Calculated maximum zone-centre phonon frequency without LO shift, bulk modulus and heat capacity at 300 K for crystals of space group R3m

VASP 6.6.1 calculations at the PBEsol level gave the maximum zone-centre phonon frequency without LO shift, bulk modulus and heat capacity at 300 K of the 14 crystals of space group R3m listed here.

| crystal | max. phonon at Γ, no LO shift (cm⁻¹) | bulk modulus (GPa) | isobaric heat capacity at 300 K (J/(K·mol of atoms)) |
|---|---|---|---|
| RbIO3 | 703 | 28 | 22.01 |
| Cd2TeSe | 176 | 46 | 24.29 |
| SnPbTeSe | 122 | 50 | 25.47 |
| Zn2TeSe | 212 | 57 | 24.04 |
| Zn2TeS | 298 | 60 | 23.63 |
| Al2SbAs | 356 | 61 | 22.56 |
| GaAl3As4 | 376 | 72 | 22.43 |
| Al4SbP3 | 436 | 74 | 21.38 |
| ZnBeS2 | 574 | 86 | 20.72 |
| Si7Ge | 500 | 91 | 20.42 |
| AlBSbN | 817 | 115 | 18.54 |
| YScN2 | 594 | 131 | 19.61 |
| NiS | 392 | 145 | 22.83 |
| TiNbC | 671 | 183 | 19.77 |

- Crystals with a higher heat capacity at 300 K mostly have a lower maximum zone-centre phonon frequency without LO shift.
- One exception: RbIO3 has a higher heat capacity at 300 K than Si7Ge (22.01 J/(K·mol of atoms) against 20.42 J/(K·mol of atoms)), while its maximum zone-centre phonon frequency without LO shift is higher (703 cm⁻¹ against 500 cm⁻¹).
- SnPbTeSe has the highest heat capacity at 300 K in the table (25.47 J/(K·mol of atoms)), and AlBSbN has the lowest (18.54 J/(K·mol of atoms)).